### Point defects in crystals that contain indium: calculated distance to the site's neighbours and substitution energy

I calculated distance to the site's neighbours and substitution energy for 10 point defects in crystals that contain indium with r2SCAN+SOC, using the unnamed code. The results are collected in the table below.

```
crystal,crystal structure,defect,mean distance to neighbours (Å),substitution energy (eV)
InAs,rock salt,"S-doped, cell of 32 atoms",2.83,-1.41
Nb3In,Pm-3n,"Ti-doped, cell of 32 atoms",3.09,-0.29
Sc9ZrIn2,P4/mmm,"Y-doped, cell of 24 atoms",3.26,0.32
InMo6As,Pm-3,"Hg-doped, cell of 32 atoms",2.82,0.61
In2Ni3Se2,R-3m,"N-doped, cell of 28 atoms",1.85,1.54
In2Si2O7,C2/m,"Sb-doped, cell of 55 atoms",2.28,2.16
BaIn2O4,P2_1/m,"Tl-doped, cell of 28 atoms",2.30,2.72
AlInO3,R3c,"Si-doped, cell of 40 atoms",1.83,2.99
InS,Pnnm,"Al-doped, cell of 32 atoms",2.71,4.17
Ga4InCu3O8,Pmm2,"Pb-doped, cell of 32 atoms",2.20,5.07
```

The substitution energy and the distance to the site's neighbours tend to move in opposite directions: a higher substitution energy usually comes with a smaller distance to the site's neighbours. An exception is Al-doped InS: its substitution energy (4.17 eV) is higher than that of N-doped In2Ni3Se2 (1.54 eV), yet its distance to the site's neighbours (2.71 Å) is larger than that of N-doped In2Ni3Se2 (1.85 Å). I find the highest substitution energy for Pb-doped Ga4InCu3O8 (5.07 eV) and the lowest for S-doped InAs (-1.41 eV). I separated the 4 crystals that contain oxygen from the rest. Their mean substitution energy is 3.24 eV, that of the rest 0.82 eV. The pure elements serve as the source and sink of exchanged atoms, and the defects are neutral.